The table lists volume per atom, formation energy and density for 14 crystals of two elements, calculated with SCAN+rVV10 in VASP 6.6.1. Unlike the other columns, the mean atomic mass does not come from the calculations but from the formula.

| crystal | mean atomic mass (u) | volume per atom (Å³) | formation energy (eV/atom) | density (g/cm³) |
|---|---|---|---|---|
| V4C3 (Cmmm) | 34 | 9.790 | -0.60 | 5.8 |
| MnCu3 (Cu3Au type) | 61 | 12.199 | 0.01 | 8.4 |
| SiO2 (P6_222) | 20 | 13.553 | -3.10 | 2.5 |
| Pd2Si (P-62m) | 80 | 13.793 | -0.77 | 9.7 |
| PbO2 (rutile) | 80 | 14.013 | -0.97 | 9.4 |
| Au3Rh (Cu3Au type) | 173 | 16.011 | 0.14 | 18.0 |
| Al2Ir (antifluorite) | 82 | 16.356 | -0.89 | 8.3 |
| Ti3Ag5 (Amm2) | 85 | 16.726 | 0.04 | 8.5 |
| PbO (Pbcm) | 112 | 18.957 | -1.21 | 9.8 |
| CoPb2 (I4/mcm) | 158 | 20.093 | 0.37 | 13.0 |
| PbS2 (I4/mcm) | 90 | 23.381 | -0.41 | 6.4 |
| TiSe5 (Cmcm) | 74 | 24.190 | -0.64 | 5.1 |
| BaPt (NiAs type) | 166 | 29.470 | -0.93 | 9.4 |
| PbSe2 (Pbcn) | 122 | 30.592 | -0.26 | 6.6 |

A larger volume per atom mostly goes with a higher mean atomic mass in this table. The tendency does not hold for TiSe5 compared with Au3Rh. With volume per atom values of 24.190 Å³ and 16.011 Å³, their mean atomic masses are 74 u and 173 u, so the mean atomic mass of TiSe5 is lower. The volume per atom ranges from 9.790 Å³ for V4C3 to 30.592 Å³ for PbSe2.